Maximum atomic spin moment and gap between filled and empty levels in point defects in crystals that contain oxygen

For 14 point defects in crystals that contain oxygen, maximum atomic spin moment and gap between filled and empty levels were calculated with PBE, using GPAW 26.7.0. The table gives the results. These calculations used structures already relaxed with PBEsol.

\begin{tabular}{lrrrr}
\hline
crystal & crystal structure & defect & max. spin moment of an atom (μB) & gap between filled and empty levels (eV) \\
\hline
Li3Al2GaO6 & C2/m & Pb-doped, cell of 36 atoms & 0.23 & 0.00 \\
Hf3TiO8 & I-42m & Ta-doped, cell of 24 atoms & 0.36 & 0.00 \\
AlFeBi2O6 & R3 & Fe vacancy, cell of 39 atoms & 3.08 & 0.24 \\
Si3GeO8 & P-4 & Si vacancy (site 2 of 2), cell of 23 atoms & 0.50 & 0.39 \\
Al2O3 & R-3c & Ge-doped, cell of 40 atoms & 0.28 & 0.19 \\
Li2AlGaO4 & C222\_1 & 25\% Ti & 0.58 & 0.00 \\
TiSiO4 & P2 & Sb-doped, cell of 36 atoms & 0.19 & 0.44 \\
SiO2 & C2 & As-doped, cell of 24 atoms & 0.32 & 1.11 \\
Ta3VO10 & Amm2 & 10\% N & 0.25 & 0.75 \\
ScGaO3 & C2/m & 16.7\% N & 0.28 & 0.12 \\
GeSn3O8 & Pmmm & Sn vacancy (site 3 of 3), cell of 23 atoms & 0.31 & 0.00 \\
Ga2O3 & C2/m & Ga vacancy (4-fold site), cell of 29 atoms & 0.43 & 0.04 \\
PdSeO4 & C2/c & 25\% Ag & 0.39 & 0.19 \\
NaScO2 & R-3m & Pb-doped, +4.5\% biaxial strain in the (0001) plane, cell of 28 atoms & 0.10 & 0.00 \\
\hline
\end{tabular}

In this table, maximum atomic spin moment and gap between filled and empty levels show no clear relation. Averaged over the 3 crystals that contain silicon, the gap between filled and empty levels comes to 0.65 eV. Over the others it comes to 0.14 eV.